Computed formation energy, density, effective electron mass and effective hole mass for crystals that contain selenium

The table that follows reports the formation energy, density, effective electron mass and effective hole mass of 10 crystals that contain selenium, each calculated with WC in SIESTA.

```
crystal	formation energy (eV/atom)	density (g/cm³)	electron mass (mₑ)	hole mass (mₑ)
Ga3CuP2Se2 (P-4m2)	-0.39	4.79	0.065	0.2
Zn3CdSeS3 (R3m)	-0.77	4.75	0.142	0.3
MgCd2SeS2 (I-4m2)	-0.89	4.28	0.146	0.4
MgGa2Se4 (I-4)	-0.79	4.49	0.160	0.4
Mg3CdSe4 (Cm)	-1.10	3.81	0.155	0.4
Mg2ZnCdSeS3 (Cm)	-1.09	3.60	0.187	0.5
Mg3CdSe2S2 (Cm)	-1.17	3.33	0.193	0.5
Li8Se3S (Pm-3m)	-1.32	2.58	0.375	0.6
Mg3CdSe2S2 (Pm)	-1.17	3.33	0.185	0.6
Li8SeS3 (Pm-3m)	-1.37	1.97	0.361	0.7
```

The effective electron mass ranges from 0.065 mₑ for Ga3CuP2Se2 up to 0.375 mₑ for Li8Se3S. The effective electron mass and the density largely run against each other, so a larger effective electron mass mostly comes with a lower density.

The trend does not hold for MgGa2Se4 and MgCd2SeS2. Although the effective electron mass of MgGa2Se4, 0.160 mₑ, is larger than that of MgCd2SeS2, 0.146 mₑ, its density is higher, at 4.49 g/cm³ against 4.28 g/cm³. For the 7 crystals that contain sulfur, the mean effective electron mass comes to 0.227 mₑ, against 0.127 mₑ for all others.